# Table of effective electron mass, heat capacity at 300 K, Grüneisen parameter and Young's modulus for crystals of space group R-3m

Calculations with PBEsol, performed in VASP 6.6.1, provide the effective electron mass, heat capacity at 300 K, Grüneisen parameter and Young's modulus of the 11 crystals of space group R-3m tabulated below.

| crystal | electron mass (mₑ) | isobaric heat capacity at 300 K (J/(K·mol of atoms)) | Grüneisen parameter at 300 K | Young's modulus (GPa) |
|---|---|---|---|---|
| Ba2PI | 0.44 | 24.85 | 1.41 | 38.92 |
| NaLaS2 | 0.62 | 24.13 | 1.39 | 62.00 |
| CsLuS2 | 0.42 | 24.02 | 1.38 | 74.06 |
| CsYS2 | 0.46 | 23.98 | 1.39 | 68.92 |
| NaSbTe2 | 0.13 | 25.16 | 1.49 | 44.36 |
| K4ZnP2 | 0.27 | 24.52 | 1.20 | 23.08 |
| MgCdSe2 | 0.23 | 24.79 | 1.97 | 92.79 |
| NaRhO2 | 0.84 | 19.73 | 1.37 | 179.14 |
| NaLaO2 | 0.45 | 22.82 | 1.53 | 91.05 |
| RbLaO2 | 0.68 | 23.08 | 1.45 | 94.15 |
| LiYSe2 | 0.40 | 24.45 | 1.57 | 70.22 |

- Crystals with a larger effective electron mass tend to have a lower heat capacity at 300 K, although the relation is not strict.
- Against this tendency, Ba2PI has a larger effective electron mass than K4ZnP2 (0.44 mₑ and 0.27 mₑ) but a higher heat capacity at 300 K (24.85 J/(K·mol of atoms) and 24.52 J/(K·mol of atoms)).
- NaLaS2 and NaLaO2 also depart from the tendency. The effective electron mass of NaLaS2 is larger (0.62 mₑ compared with 0.45 mₑ), but its heat capacity at 300 K is higher, at 24.13 J/(K·mol of atoms) against 22.82 J/(K·mol of atoms) for NaLaO2.
- The effective electron mass ranges from 0.13 mₑ for NaSbTe2 to 0.84 mₑ for NaRhO2.
- Taken as a group, the 3 crystals that contain oxygen have a mean effective electron mass of 0.66 mₑ, against 0.37 mₑ for the rest of the table.